# Calculated density and density of states near the Fermi level for crystals of space group Imm2

Each of the 6 crystals of space group Imm2 in this table has its density and density of states near the Fermi level given, calculated with GFN1-xTB in tblite.

```
crystal    density (g/cm³)  DOS within 0.2 eV of the Fermi level (states/eV per atom)
Ge9Sn                 5.13                                                      0.027
B4AsN3                3.22                                                      0.133
GeC                   4.83                                                      0.237
TaSi4C5               4.98                                                      0.413
TaSi4Ge4C             4.99                                                      0.564
Ti2SeS                5.12                                                      2.708
```

No clear link between the density of states near the Fermi level and the density shows up in these rows. The density ranges from 3.22 g/cm³ for B4AsN3 up to 5.13 g/cm³ for Ge9Sn.